Below are 11 crystals that contain potassium. Their band gaps come from calculations with PBE in Quantum ESPRESSO 7.5. Before these calculations, the structures had been relaxed with a different method, PBEsol. The mean atomic mass follows from the formula alone. It is not a result of the calculations.

\begin{tabular}{lrr}
\hline
crystal & band gap (eV) & mean atomic mass (u) \\
\hline
KNbO3 (P4mm) & 1.63 & 36.00 \\
KAgB2H8 (P3m1) & 3.21 & 14.72 \\
KRu2BiO6 (P4/mmm) & 0.00 & 54.62 \\
K2Cd2O3 (P2\_1/c) & 0.68 & 50.14 \\
KBrF6 (R-3) & 3.94 & 29.12 \\
KLaBi (Imm2) & 0.00 & 129.00 \\
K4ZnP2 (R-3m) & 1.06 & 40.53 \\
RbK2BiI6 (Fm-3m) & 2.80 & 113.40 \\
CsKH2F4 (I422) & 6.61 & 31.25 \\
KScRu2O6 (P4/mmm) & 0.00 & 38.22 \\
KInCu2O4 (Amm2) & 0.00 & 43.13 \\
\hline
\end{tabular}

In most cases, a higher mean atomic mass goes with a smaller band gap. There may be exceptions. RbK2BiI6 and KScRu2O6 go against this trend. The mean atomic mass of RbK2BiI6 is higher (113.40 u against 38.22 u). But its band gap is larger (2.80 eV against 0.00 eV). We split the table into two groups. The 5 crystals that contain oxygen have a mean band gap of 0.46 eV. The others average 2.94 eV. The band gaps here come from PBE. These are usually smaller than measured band gaps. We cannot tell from these calculations whether every crystal here can be made. Some are only on paper.